Below are minimum direct gap and surface energy of 7 films with (001) faces. All values come from r2SCAN calculations run in GPAW.

```
crystal    crystal structure    film  minimum direct gap (eV)  surface energy (J/m²)
GaAs(001)               Pa-3   7.1 Å                     1.94                  0.301
CdO(001)           rock salt   7.1 Å                     1.67                  0.788
YVO4(001)             I4_1/a  11.1 Å                     3.09                  0.848
MgO(001)           rock salt  12.6 Å                     4.34                  1.073
HfO2(001)               Pnma  13.0 Å                     4.44                  1.324
GeO2(001)           P4_12_12   7.2 Å                     2.82                  1.723
SiO2(001)           P4_12_12   7.1 Å                     4.35                  2.166
```

Crystals with a larger minimum direct gap mostly have a higher surface energy. MgO(001) and GeO2(001) run against this: MgO(001) has the larger minimum direct gap (4.34 eV against 2.82 eV), yet its surface energy is lower, 1.073 J/m² against 1.723 J/m². Of all entries, HfO2(001) has the largest minimum direct gap at 4.44 eV, while CdO(001) has the smallest at 1.67 eV.